**Crystals of space group C2/m that contain tin: maximum atomic spin moment and volume per atom**

PBE calculations in VASP 6.6.1 give the maximum atomic spin moment and volume per atom of the 9 crystals of space group C2/m that contain tin listed here.

```
crystal       max. spin moment of an atom (μB)  volume per atom (Å³)
V2NiSnO8                                  1.54                  12.8
Y3FePd4Sn5                                2.37                  21.1
Sr3Co2Au6Sn3                              1.42                  23.4
Ta2NiSnO8                                 1.59                  14.1
Ba3Li2Ni2Sn8                              0.00                  26.5
Sr3Ni2Au6Sn3                              0.00                  22.6
V4Au2Si5Sn2                               0.05                  17.0
Nb2NiSnO8                                 1.58                  14.0
Ca6Ni2Sn7                                 0.00                  26.5
```

In the series V2NiSnO8 1.54 μB, Nb2NiSnO8 1.58 μB, Ta2NiSnO8 1.59 μB, one element moves down its group and the maximum atomic spin moment rises at each step. A larger volume per atom tends to go with a smaller maximum atomic spin moment. Exceptions exist. For Y3FePd4Sn5, the volume per atom is 21.1 Å³ and the maximum atomic spin moment 2.37 μB, for V2NiSnO8 they are 12.8 Å³ and 1.54 μB, so the volume per atom of Y3FePd4Sn5 is larger while its maximum atomic spin moment is larger. Averaged over the 3 crystals that contain oxygen, the maximum atomic spin moment is 1.57 μB, against 0.64 μB for the others.